### Defect formation energy and density of states near the Fermi level: values for point defects in crystals that contain copper

The following entries cover 7 point defects in crystals that contain copper. Their defect formation energy and density of states near the Fermi level are calculated values, obtained with r2SCAN in VASP.

```
crystal	crystal structure	defect	defect formation energy (eV)	DOS within 0.4 eV of the Fermi level (states/eV per atom)
CuPd2Sn	Pmmm	H interstitial, cell of 33 atoms	0.08	0.4
Sc3AlCu2	P4/mmm	Al-on-Sc antisite (8-fold site), cell of 24 atoms	0.13	0.6
NiCuSb2	P-3m1	Cu-on-Ni antisite, cell of 36 atoms	0.77	0.4
ZnCuS2	P-4m2	S vacancy, cell of 31 atoms	1.22	0.5
MgAl2Cu	Cmcm	Mg vacancy, cell of 31 atoms	1.42	0.3
Al3NiCuPt	P4mm	Al-on-Ni antisite, cell of 24 atoms	2.11	0.2
YCu	CsCl type	Cu-on-Y antisite, cell of 32 atoms	2.13	0.7
```

No consistent connection between the defect formation energy and the density of states near the Fermi level can be seen among these crystals. The defect formation energy ranges from 0.08 eV for the H interstitial in CuPd2Sn to 2.13 eV for the Cu-on-Y antisite in YCu.